**Calculated estimated Vickers hardness and elastic constant C11 of crystals of three elements**

The table lists the estimated Vickers hardness and elastic constant C11 of 21 crystals of three elements, as calculated with SevenNet-0 in SevenNet.

```
crystal           estimated Vickers hardness (GPa)  C11 (GPa)
In2SbP (R3m)                                   1.8         54
GaIn3Sb4 (P-43m)                               1.9         50
In3Sb2P (I-4m2)                                1.9         55
In2SbP (P-4m2)                                 1.9         59
In2SbAs (P-4m2)                                2.0         57
Ga4Sb3P (P-43m)                                2.4         61
AlGa2Sb3 (P3m1)                                2.5         67
GaAlSb2 (R3m)                                  2.5         69
Al2GaSb3 (P3m1)                                2.6         71
Ga2SbAs (P-4m2)                                2.7         71
In5As4P (I-4)                                  2.8         66
GaInAs2 (P-4m2)                                3.2         78
Al2SbAs (P-4m2)                                3.3         87
Al7Sb2P5 (R3m)                                 4.2        115
Al2GaP3 (P3m1)                                 4.5        125
GaAlAs2 (I-42d)                                4.5         92
GaBAs2 (I-42d)                                 4.8        114
Al4AsP3 (P-43m)                                5.1        118
Al2AsP (P-4m2)                                 5.4        134
Ga4PN3 (P-43m)                                 6.2        128
Ge3Sn3N8 (P-6)                                 7.1        177
```

Where the elastic constant C11 is higher, the estimated Vickers hardness is usually higher too. An exception is seen for GaAlSb2 and In5As4P: GaAlSb2 has the higher elastic constant C11 of the two (69 GPa against 66 GPa), yet its estimated Vickers hardness is lower (2.5 GPa against 2.8 GPa). The estimated Vickers hardness decreases steadily down the group in the series Al2SbAs 3.3 GPa, Ga2SbAs 2.7 GPa, In2SbAs 2.0 GPa, in which only one element is varied. The estimated Vickers hardness is highest for Ge3Sn3N8 and lowest for In2SbP (R3m), with values of 7.1 GPa and 1.8 GPa respectively. Averaged over the 12 crystals that contain antimony, the estimated Vickers hardness is 2.5 GPa. The remaining crystals average 4.8 GPa.